The table lists the density and volume per atom of 8 crystals that contain molybdenum, calculated with PBE in the unnamed code. The column for the mean atomic mass is derived from the chemical formula of each crystal.

| crystal | structure | density (g/cm³) | volume per atom (Å³) | mean atomic mass (u) |
|---|---|---|---|---|
| WMo5 | P-3m1 | 11.28 | 16.3 | 110.60 |
| TaAu2Mo2 | P6/mmm | 10.06 | 25.3 | 153.36 |
| MoSb | P2_13 | 9.58 | 18.9 | 108.86 |
| GaMo | P2_13 | 8.78 | 15.7 | 82.84 |
| MoGe | rock salt | 8.23 | 17.0 | 84.29 |
| MoP | CsCl type | 7.78 | 13.6 | 63.46 |
| CuMoH6 | F-43m | 4.62 | 7.4 | 20.69 |
| RuMoB4 | F-43m | 4.60 | 14.4 | 40.04 |

The mean atomic mass and the density largely increase together: the higher the density, the higher the mean atomic mass in most cases. An exception to this tendency is WMo5: its density is higher than that of TaAu2Mo2 (11.28 g/cm³ against 10.06 g/cm³), yet its mean atomic mass is lower (110.60 u against 153.36 u). The lower density of TaAu2Mo2 compared with WMo5 is explained by its volume per atom, 25.3 Å³ against 16.3 Å³, which outweighs its heavier atoms. Among the listed crystals, the density of WMo5 is highest and that of RuMoB4 is lowest, with 11.28 g/cm³ and 4.60 g/cm³ respectively. It is usually found that PBE gives slightly larger volumes than measured, and therefore slightly lower densities.